## Comparison of mean nearest-neighbour distance, density, formation energy and density of states near the Fermi level across crystals that contain nickel

This table collects the mean nearest-neighbour distance, density, formation energy and density of states near the Fermi level of 9 crystals that contain nickel. The values come from PBE calculations carried out in GPAW 26.7.0.

\begin{tabular}{lrrrrr}
\hline
crystal & structure & mean nearest-neighbour distance (Å) & density (g/cm³) & formation energy (eV/atom) & DOS within 0.2 eV of the Fermi level (states/eV per atom) \\
\hline
Ni5CuBi2 & Amm2 & 2.5663 & 11.058 & 0.14 & 1.0 \\
NiIr & P4/mmm & 2.6002 & 16.380 & 0.05 & 1.3 \\
ZnNi3N & Pm-3m & 2.0381 & 7.953 & -0.12 & 0.7 \\
NiGe & Pmmn & 2.3744 & 8.152 & -0.21 & 0.3 \\
Ni3Sn3Sb & Cm & 2.6067 & 8.452 & -0.22 & 0.4 \\
MnNiRhSn & F-43m & 2.6838 & 9.352 & -0.24 & 0.8 \\
MnFe2NiB2 & Fmm2 & 2.1538 & 7.513 & -0.29 & 0.6 \\
TiAlNiCu & P4mm & 2.5431 & 6.100 & -0.36 & 0.8 \\
Al2NiRu & P2\_1 & 2.4637 & 6.628 & -0.53 & 0.5 \\
\hline
\end{tabular}

Of all entries, NiIr has the highest density, at 16.380 g/cm³. TiAlNiCu has the lowest, at 6.100 g/cm³. Crystals with a higher formation energy tend to have a higher density as well. ZnNi3N and MnNiRhSn depart from this. ZnNi3N has the higher formation energy (-0.12 eV/atom against -0.24 eV/atom), yet its density is lower (7.953 g/cm³ against 9.352 g/cm³).